The data set covers 8 crystals that contain lutetium. For each of them the effective electron mass and band gap were calculated in CP2K with optB88-vdW, and the results are listed in the table.

```
crystal,structure,electron mass (mₑ),band gap (eV)
LaLuNb2S8,I-4,1.301,0.881
LuPbAsI2,P-6m2,1.241,0.819
Lu2S3,R-3c,0.875,2.416
LuYF6,Fm-3m,0.614,6.352
Lu2Si2O7,C2/m,0.481,4.778
CaLuScTe2Se2,P2/m,0.379,0.595
CsLuCdS3,Cmcm,0.297,2.553
CsLuCdSe3,Cmcm,0.221,2.006
```

There is no evident connection between the band gap and the effective electron mass of the crystals listed here. The effective electron mass ranges from 0.221 mₑ for CsLuCdSe3 up to 1.301 mₑ for LaLuNb2S8.